Calculated elastic constant C11, elastic constant C44 and Young's modulus of crystals of space group R3

Each row of the table is one of 11 crystals of space group R3, with its elastic constant C11, elastic constant C44 and Young's modulus as obtained from MACE-MPA-0 calculations in MACE.

\begin{tabular}{lrrr}
\hline
crystal & C11 (GPa) & C44 (GPa) & Young's modulus (GPa) \\
\hline
NiPd3Si4 & 162 & 30.62 & 75.35 \\
MgBe4Au3 & 172 & 29.61 & 77.32 \\
In5BN6 & 192 & 50.39 & 137.34 \\
LiSn2BiO6 & 193 & 52.00 & 136.89 \\
Mn3MoGe4 & 194 & 72.27 & 165.91 \\
Al3Pd3PtGe & 207 & 53.68 & 146.52 \\
Al2GeSnO6 & 290 & 56.92 & 174.64 \\
Al4Pt3Rh & 294 & 81.39 & 212.47 \\
HfTiAlCuO6 & 306 & 56.53 & 173.76 \\
Al3InO6 & 383 & 98.89 & 277.25 \\
FeCo3Si4 & 419 & 136.93 & 342.20 \\
\hline
\end{tabular}

The elastic constant C44 ranges from 29.61 GPa for MgBe4Au3 to 136.93 GPa for FeCo3Si4. In this table, a higher Young's modulus mostly goes along with a higher elastic constant C44. One exception is MgBe4Au3 compared with NiPd3Si4: its Young's modulus is higher, 77.32 GPa against 75.35 GPa, but its elastic constant C44 of 29.61 GPa is lower than the 30.62 GPa of NiPd3Si4.

Whether each of these crystals can be made is not something these calculations show, and some exist only on paper.